**Formation energy, bulk modulus and volume per atom of crystals of space group P-4m2**

For 12 crystals of space group P-4m2 we have calculated the formation energy, bulk modulus and volume per atom with MACE-MPA-0, using MACE 0.3.16, and the results are collected in the following table.

```
crystal	formation energy (eV/atom)	bulk modulus (GPa)	volume per atom (Å³)
Si3Pb	0.2903	56.62	25.108
FeCo3Pt4	-0.0964	237.28	13.687
Cr3Fe3Ni2N2	-0.1420	215.16	10.574
AlGaInSb3	-0.1443	47.14	31.806
Ga6BiSbAs4	-0.2316	50.92	26.148
MnFeNi3Pt3	-0.2509	211.06	13.339
TiCo3Rh3Mo	-0.2625	233.21	13.214
Nb2Co3Pt3	-0.3784	256.93	14.208
EuLu3Cd2Hg2	-0.3818	54.78	25.661
Al3CuP2Se2	-0.6096	75.29	21.507
Zn3CdTe2O2	-0.7594	68.36	20.505
Cs2Sr2Br3Cl3	-2.2824	19.33	40.455
```

In the table, Nb2Co3Pt3 has the highest bulk modulus and Cs2Sr2Br3Cl3 the lowest, with values of 256.93 GPa and 19.33 GPa respectively. The table suggests that the volume per atom generally runs against the bulk modulus: crystals whose bulk modulus is higher mostly have a volume per atom that is smaller. Looking closely, Nb2Co3Pt3 and Cr3Fe3Ni2N2 do not fit the pattern. The bulk modulus is 256.93 GPa for Nb2Co3Pt3 and 215.16 GPa for Cr3Fe3Ni2N2, while the volume per atom is 14.208 Å³ for Nb2Co3Pt3 and 10.574 Å³ for Cr3Fe3Ni2N2, so the volume per atom of Nb2Co3Pt3 is larger. For the 3 crystals that contain cobalt, the mean bulk modulus is 242.47 GPa, and for all the others it is 88.74 GPa.